### Calculated values of density of states near the Fermi level and work function for films that contain nickel

Calculations with RPBE in GPAW gave the density of states near the Fermi level and work function of 13 films that contain nickel, which are listed in the table. The geometries came from an earlier relaxation with PBEsol.

\begin{tabular}{lrrrr}
\hline
crystal & crystal structure & film & DOS within 0.2 eV of the Fermi level (states/eV per atom) & work function (eV) \\
\hline
CoNiCu(100) & – & 12 Å, Co at the surface & 1.01 & 5.07 \\
Hf3Ni5Pd2Si5(110) & – & 10 Å, Pd at the surface & 0.72 & 4.46 \\
LaYNi4Si4(100) & – & 8 Å, Y at the surface & 0.67 & 4.16 \\
VNi2Si3(111) & – & 12 Å, V at the surface & 0.56 & 3.75 \\
Al2NiRu(110) & P4/mmm & 8.4 Å & 0.54 & 4.68 \\
Ni4PtSi2Ge(100) & – & 9 Å, Pt at the surface & 0.50 & 4.87 \\
AlNi(110) & CsCl type & 12.1 Å & 0.47 & 4.65 \\
NiSi(100) & – & 10 Å, Si at the surface & 0.42 & 4.71 \\
Ni4Si3Ge(100) & – & 10 Å, Ge at the surface & 0.42 & 4.54 \\
Ni2SiGe(100) & – & 9 Å, Ge at the surface & 0.37 & 4.47 \\
NiPdSi2(100) & Pmn2\_1 & 10.2 Å & 0.37 & 4.58 \\
Ni2CuSi3(111) & – & 12 Å, Cu at the surface & 0.32 & 4.01 \\
NiSi2(111) & – & 12 Å, Si at the surface & 0.30 & 4.49 \\
\hline
\end{tabular}

- CoNiCu(100) had the highest density of states near the Fermi level, at 1.01 states/eV per atom, and NiSi2(111) the lowest, at 0.30 states/eV per atom.
- No clear relation between the work function and the density of states near the Fermi level appeared in this table.
- For the 10 entries that contain silicon, the mean density of states near the Fermi level came to 0.47 states/eV per atom. For the others it came to 0.67 states/eV per atom.